# Project table of crystals of space group Fm-3m that contain oxygen with minimum direct gap and lattice parameter a

For this entry we calculated the minimum direct gap and lattice parameter a of 11 crystals of space group Fm-3m that contain oxygen, using PBE as implemented in ABINIT. Keep in mind that the mean atomic mass is fixed by the formula and is not an output of the calculations.

```
crystal	minimum direct gap (eV)	a (Å)	mean atomic mass (u)
Sr2GaSbO6	0.77	7.970	46
Mg2HfTiO6	1.17	7.903	37
BaCaTi2O6	1.82	7.907	37
K2TaSbO6	2.31	8.031	48
Ca2SbPO6	3.17	7.872	33
Ca6SnO8	3.19	9.599	32
BaCaZr2O6	3.23	8.374	46
Sr2YSbO6	3.58	8.375	48
BaCaHf2O6	3.68	8.304	63
BaSrHf2O6	3.71	8.338	68
Ca6ZrO8	4.06	9.606	31
```

Of all the entries, Ca6ZrO8 has the largest lattice parameter a, at 9.606 Å, and Ca2SbPO6 has the smallest, at 7.872 Å. The lattice parameter a and the minimum direct gap mostly rise together here, with a few crystals out of step. Take Sr2GaSbO6 (lattice parameter a 7.970 Å, minimum direct gap 0.77 eV) and Ca2SbPO6 (lattice parameter a 7.872 Å, minimum direct gap 3.17 eV). The first has the larger lattice parameter a, but its minimum direct gap is smaller, which goes against the trend. Ca6SnO8 and BaCaHf2O6 are another exception: Ca6SnO8 has the larger lattice parameter a (9.599 Å against 8.304 Å), yet its minimum direct gap is smaller (3.19 eV against 3.68 eV).